Calculated values of defect formation energy, maximum shift of a host atom and gap between filled and empty levels for a set of point defects in crystals that contain zirconium

For this table we calculated the defect formation energy, maximum shift of a host atom and gap between filled and empty levels of 6 point defects in crystals that contain zirconium, using r2SCAN as implemented in VASP.

| crystal | crystal structure | defect | defect formation energy (eV) | max. shift of a host atom (Å) | gap between filled and empty levels (eV) |
|---|---|---|---|---|---|
| ZrSiS | P4/nmm | S interstitial, cell of 25 atoms | 4.93 | 1.478 | 0.000 |
| ZrSiO4 | I4_1/a | Zr vacancy, cell of 23 atoms | 18.03 | 0.590 | 0.000 |
| Zr3HfSi4S4 | I4mm | Si interstitial, cell of 25 atoms | 5.21 | 0.237 | 0.000 |
| Zr3GeO8 | I-42m | Zr vacancy (4-fold site), cell of 23 atoms | 17.11 | 0.313 | 0.946 |
| ZrHf3O8 | P-42m | Hf vacancy (site 2 of 2), cell of 23 atoms | 17.07 | 0.268 | 1.004 |
| Ba2ZrSnO6 | Fm-3m | Sn-on-Zr antisite, cell of 40 atoms | 5.95 | 0.018 | 3.551 |

The defect formation energy spans from 4.93 eV for the S interstitial in ZrSiS up to 18.03 eV for the Zr vacancy in ZrSiO4. For these crystals, gap between filled and empty levels and defect formation energy vary largely independently of each other.

Defect energies are given for neutral defects, with atoms exchanged with the pure elements.